The table below lists 9 point defects in crystals that contain hafnium with their gap between filled and empty levels, maximum atomic spin moment, defect formation energy and outward shift of the neighbours, all of them calculated with PBEsol in VASP.

```
crystal    crystal structure                                               defect  gap between filled and empty levels (eV)  max. spin moment of an atom (μB)  defect formation energy (eV)  mean outward shift of neighbours (Å)
ZrHf3O8                 P2/m           Hf vacancy (site 1 of 2), cell of 23 atoms                                       0.0                               0.6                         17.68                                  0.19
HfTiO4               P-42_1m                         Hf vacancy, cell of 23 atoms                                       0.0                               0.7                         16.52                                  0.18
ZrHf2SnO8               Pmmm           Hf vacancy (site 2 of 2), cell of 23 atoms                                       0.0                               0.6                         17.97                                  0.16
HfZn2GeO6                 R3                         Hf vacancy, cell of 39 atoms                                       0.0                               0.3                         15.24                                  0.14
Zr3HfO8                P-4m2           Zr vacancy (site 1 of 2), cell of 47 atoms                                       0.1                               0.5                         16.59                                  0.08
Cs2HfF6                P-3m1                         Cs vacancy, cell of 26 atoms                                       0.0                               0.1                          7.15                                  0.08
ZrHfO4                 P-4m2                         Zr vacancy, cell of 23 atoms                                       0.2                               0.6                         16.47                                  0.06
RbHf2GaO6             P4/mmm                  Ga-on-Hf antisite, cell of 30 atoms                                       0.0                               0.2                          6.75                                 −0.04
Hf3Ge3N8                  R3  N vacancy (next to 1 Ge and 2 Hf), cell of 27 atoms                                       0.1                               0.3                          2.79                                 −0.16
```

Of all the crystals here, the maximum atomic spin moment is largest for the Hf vacancy in HfTiO4 (0.7 μB) and smallest for the Cs vacancy in Cs2HfF6 (0.1 μB). Looking across the table, a higher defect formation energy tends to come with a larger maximum atomic spin moment. Compare the Hf vacancy in ZrHf3O8 with the Hf vacancy in HfTiO4. The defect formation energy is higher for the Hf vacancy in ZrHf3O8 (17.68 eV against 16.52 eV), but the maximum atomic spin moment of the Hf vacancy in ZrHf3O8 is smaller (0.6 μB against 0.7 μB). These are neutral defects, and each energy is for atoms exchanged with the pure elements.